Calculated values: formation energy and band gap of crystals of space group Ia-3

This table covers 16 crystals of space group Ia-3. Their formation energy and band gap were obtained from calculations with PBE in VASP.

```
crystal  formation energy (eV/atom)  band gap (eV)
In2O3                         −1.59          0.914
Ga2O3                         −1.81          2.203
Zn3As2                        −0.11          0.000
Al2O3                         −2.99          5.215
Y2O3                          −3.61          4.123
Sc2O3                         −3.56          3.833
La2O3                         −3.47          3.537
Lu2O3                         −3.54          3.524
In2S3                         −0.50          0.520
Mg3P2                         −0.69          1.603
Mg3As2                        −0.63          1.424
Zn3P2                         −0.17          0.280
Cd3P2                         −0.05          0.000
In2Se3                        −0.44          0.000
Gd2O3                         −3.50          2.931
Cd3As2                        −0.08          0.000
```

- Along the series Al2O3 5.215 eV, Ga2O3 2.203 eV, In2O3 0.914 eV, in which a single element descends one group, each step gives a lower value of the band gap.
- Crystals with a higher formation energy generally have a smaller band gap.
- One departure from the trend concerns Al2O3 and Lu2O3. The formation energy is −2.99 eV/atom for Al2O3 and −3.54 eV/atom for Lu2O3, while the band gap is 5.215 eV and 3.524 eV respectively, so the band gap of Al2O3 is larger.
- Of the entries, 8 contain oxygen. Their band gap averages 3.285 eV, against 0.478 eV for the others.

Calculations with PBE generally yield band gaps smaller than those found in experiment.